## Films with (010) faces, with computed band gap, ionisation energy and surface energy

Listed below are the band gap, ionisation energy and surface energy of 6 films with (010) faces. None of the values is taken from experiment: each was calculated with PBEsol, with VASP used for the runs.

```
crystal            crystal structure    film  band gap (eV)  ionisation energy (eV)  surface energy (J/m²)
MgZnCd2S4(010)                    Cm   4.0 Å           2.78                     6.3                   0.38
CsI3(010)                       Pnma  13.6 Å           1.85                     5.7                   0.06
MgGeN2(010)                   Pna2_1  16.6 Å           2.25                     5.5                   1.81
Bi2Sb2Te3Se3(010)               C2/m   8.4 Å           0.64                     4.8                   0.40
AlIn2SbP2(010)                  Imm2   4.2 Å           0.91                     4.5                   0.53
BaSnS2(010)                   P2_1/c  18.0 Å           1.67                     3.7                   0.24
```

Of the crystals listed, MgZnCd2S4(010) has the largest band gap (2.78 eV), while Bi2Sb2Te3Se3(010) has the smallest band gap (0.64 eV). Crystals with a higher ionisation energy are generally found to have a larger band gap as well, although the trend is not followed in every case. An exception to this is found in Bi2Sb2Te3Se3(010) and BaSnS2(010). The ionisation energy of Bi2Sb2Te3Se3(010) is higher (4.8 eV against 3.7 eV), yet its band gap is smaller, at 0.64 eV compared with 1.67 eV.